For 12 point defects in crystals that contain copper I ran PBEsol calculations in the unnamed code to get the distance to the site's neighbours and change in volume per atom. The values are in the table.

\begin{tabular}{lrrrr}
\hline
crystal & crystal structure & defect & mean distance to neighbours (Å) & change in volume (\%) \\
\hline
KCu4S3 & P4/mmm & Ba-doped, cell of 32 atoms & 3.522 & -0.6 \\
Cu3AsS4 & I-42m & Ge-doped, cell of 32 atoms & 2.259 & -0.4 \\
HfCu2P2 & P-3m1 & Sc-doped, cell of 30 atoms & 2.645 & 0.1 \\
Cu2HgSnTe4 & I-42m & Sb-doped, cell of 32 atoms & 2.860 & 0.3 \\
CaCuO2 & P4/mmm & N-doped, cell of 32 atoms & 1.853 & 0.4 \\
Ba2CuO3 & Immm & 6.67\% N & 1.863 & 0.4 \\
Cu2ZnSnS4 & I-4 & Lu-doped, cell of 32 atoms & 2.522 & 0.4 \\
Cu2ZnSnSe4 & I-42m & Y-doped, cell of 32 atoms & 2.694 & 0.8 \\
Cu2O & Pn-3m & Re-doped, cell of 24 atoms & 1.895 & 0.9 \\
Cu & fcc & Cd-doped, cell of 27 atoms & 2.594 & 2.6 \\
AlCuS2 & I-42d & Pb-doped, cell of 32 atoms & 2.640 & 3.2 \\
Al2Cu & I4/mcm & 12.5\% Mg & 2.663 & 3.7 \\
\hline
\end{tabular}

I checked whether the change in volume per atom tracks the distance to the site's neighbours, and in this set it does not in any clear way. For Sc-doped HfCu2P2 and Al2Cu with 12.5% Mg the distance to the site's neighbours is almost the same (2.645 Å, 2.663 Å). The change in volume per atom is not: 0.1 % for Sc-doped HfCu2P2, 3.7 % for Al2Cu with 12.5% Mg.